**Density and formation energy across crystals of two elements**

The table below lists the density and formation energy of 11 crystals of two elements. All values were calculated with rSCAN in VASP.

| crystal | structure | density (g/cm³) | formation energy (eV/atom) |
|---|---|---|---|
| ReW3 | P4/mmm | 19.82 | 0.0245 |
| AgW3 | R-3m | 17.23 | 0.5181 |
| SnSe2 | Fd-3m | 5.62 | -0.4116 |
| WC | WC type | 15.59 | -0.2338 |
| BaS | rock salt | 4.21 | -2.4092 |
| Zr3C | R-3c | 6.24 | -0.4946 |
| ZnTe | zinc blende | 5.59 | -0.5604 |
| Cu3Rh | Cmmm | 10.00 | 0.0282 |
| PbSb | I-4m2 | 8.75 | 0.0415 |
| Pt7Si4 | P-6m2 | 14.26 | -0.4056 |
| FeCo | CsCl type | 8.39 | -0.2181 |

The formation energy and the density tend to increase together. PbSb and WC run against this tendency. PbSb has the higher formation energy (0.0415 eV/atom against -0.2338 eV/atom), yet its density is lower (8.75 g/cm³ against 15.59 g/cm³).